Crystals of space group Pnma that contain sulfur: density and mean nearest-neighbour distance

This table covers density and mean nearest-neighbour distance for 15 crystals of space group Pnma that contain sulfur. The numbers come from calculations. They were run in UPET with PET-MAD-S 1.6+D3(BJ).

| crystal | density (g/cm³) | mean nearest-neighbour distance (Å) |
|---|---|---|
| H4CSN2 | 1.510 | 1.14 |
| CS2 | 1.656 | 1.55 |
| Sr2ZnS3 | 4.023 | 2.55 |
| SbSCl | 4.138 | 2.59 |
| Ba2ZnS3 | 4.589 | 2.61 |
| Sb2S3 | 4.603 | 2.51 |
| SbSBr | 4.810 | 2.63 |
| SbSI | 5.185 | 2.69 |
| BiSbS3 | 5.749 | 2.58 |
| TaCuS3 | 5.837 | 2.27 |
| BiSCl | 5.942 | 2.71 |
| BiSBr | 6.460 | 2.74 |
| BiSI | 6.571 | 2.80 |
| Bi2S3 | 6.839 | 2.67 |
| ThS2 | 7.477 | 2.84 |

Compare the mean nearest-neighbour distance with the density. Crystals with a larger mean nearest-neighbour distance mostly have a higher density too. This is a tendency, not a rule. Not every pair fits. Ba2ZnS3 has the larger mean nearest-neighbour distance, 2.61 Å compared with 2.27 Å for TaCuS3. Its density, 4.589 g/cm³, is lower than the 5.837 g/cm³ of TaCuS3. The top value of the mean nearest-neighbour distance belongs to ThS2: 2.84 Å. The bottom value belongs to H4CSN2: 1.14 Å.